# Crystals of space group P1: volume per atom and maximum atomic spin moment

Using VASP with PBE+U, the volume per atom and maximum atomic spin moment were calculated for 19 crystals of space group P1, and the results are collected below.

```json
[
  {"crystal": "K14Fe2O9", "volume per atom (Å³)": 22.8, "max. spin moment of an atom (μB)": 4.15},
  {"crystal": "CsKCoF4", "volume per atom (Å³)": 18.2, "max. spin moment of an atom (μB)": 2.77},
  {"crystal": "V2InSe2O10", "volume per atom (Å³)": 15.8, "max. spin moment of an atom (μB)": 1.88},
  {"crystal": "FeHg3O3F3", "volume per atom (Å³)": 15.1, "max. spin moment of an atom (μB)": 4.28},
  {"crystal": "RbBe3FeF9", "volume per atom (Å³)": 14.3, "max. spin moment of an atom (μB)": 3.80},
  {"crystal": "Sr5V4NiO14", "volume per atom (Å³)": 14.0, "max. spin moment of an atom (μB)": 1.81},
  {"crystal": "Ba5LiV4O15", "volume per atom (Å³)": 13.7, "max. spin moment of an atom (μB)": 1.01},
  {"crystal": "La3ZrCo5O14", "volume per atom (Å³)": 13.5, "max. spin moment of an atom (μB)": 3.00},
  {"crystal": "Sr3V2MnO9", "volume per atom (Å³)": 12.8, "max. spin moment of an atom (μB)": 3.02},
  {"crystal": "LuFeMo2O8", "volume per atom (Å³)": 12.2, "max. spin moment of an atom (μB)": 3.75},
  {"crystal": "BaSr3Cr4O12", "volume per atom (Å³)": 11.9, "max. spin moment of an atom (μB)": 2.08},
  {"crystal": "NaV2BiO6", "volume per atom (Å³)": 11.8, "max. spin moment of an atom (μB)": 0.99},
  {"crystal": "BaV3Mn4O12", "volume per atom (Å³)": 11.6, "max. spin moment of an atom (μB)": 4.54},
  {"crystal": "VMn5Cr6O16", "volume per atom (Å³)": 11.4, "max. spin moment of an atom (μB)": 4.57},
  {"crystal": "Cr2CdNiO6", "volume per atom (Å³)": 10.9, "max. spin moment of an atom (μB)": 2.28},
  {"crystal": "LiNiIrO4", "volume per atom (Å³)": 10.9, "max. spin moment of an atom (μB)": 1.79},
  {"crystal": "Li4Mn3O6", "volume per atom (Å³)": 10.6, "max. spin moment of an atom (μB)": 4.54},
  {"crystal": "Li6Mn5O10", "volume per atom (Å³)": 10.3, "max. spin moment of an atom (μB)": 4.58},
  {"crystal": "Li3YV4O12", "volume per atom (Å³)": 10.0, "max. spin moment of an atom (μB)": 0.99}
]
```

In terms of volume per atom, K14Fe2O9 (22.8 Å³) and Li3YV4O12 (10.0 Å³) mark the two ends of the range. Within this set, the volume per atom shows no consistent dependence on the maximum atomic spin moment. Of the crystals listed, 4 contain iron. Their mean volume per atom is 16.1 Å³, while that of the others is 12.5 Å³.